For 10 crystals that contain palladium, we calculated the density, formation energy and mean nearest-neighbour distance with PET-OMat-S, using UPET 0.3.1, and collect the results here.

| crystal | structure | density (g/cm³) | formation energy (eV/atom) | mean nearest-neighbour distance (Å) |
|---|---|---|---|---|
| CsRbHgPdI6 | I-4m2 | 4.847 | −0.8909 | 2.9983 |
| Sr2Cd5Pd5 | P-6m2 | 7.915 | −0.4298 | 2.8884 |
| Zr2FePd3 | R-3m | 9.143 | −0.4417 | 2.7068 |
| In2Ni3Pd3Sb2 | Pmm2 | 9.046 | −0.2217 | 2.6136 |
| HfPdTe2S2 | P2/m | 6.866 | −0.6002 | 2.6009 |
| Ga2Pd3Sb2 | C2/m | 8.211 | −0.4160 | 2.5741 |
| MnFe4Ni8PdPt2 | Fmm2 | 10.575 | −0.1044 | 2.5151 |
| PdIrGe2 | Pmc2_1 | 11.327 | −0.3982 | 2.4959 |
| Ni4Pd | C2/m | 9.626 | 0.0323 | 2.4720 |
| Ni2PdRuSi2Ge2 | Pm | 7.782 | −0.3915 | 2.3805 |

In this set, the mean nearest-neighbour distance is largest for CsRbHgPdI6 (2.9983 Å) and smallest for Ni2PdRuSi2Ge2 (2.3805 Å). Broadly, a higher formation energy goes with a smaller mean nearest-neighbour distance in this set. Compare Sr2Cd5Pd5 and HfPdTe2S2: Sr2Cd5Pd5 has the higher formation energy, −0.4298 eV/atom against −0.6002 eV/atom, yet its mean nearest-neighbour distance of 2.8884 Å is larger than the 2.6009 Å found for HfPdTe2S2. Another exception is In2Ni3Pd3Sb2. Compared with Ga2Pd3Sb2, it has a higher formation energy, −0.2217 eV/atom against −0.4160 eV/atom, yet a mean nearest-neighbour distance that is larger, 2.6136 Å against 2.5741 Å.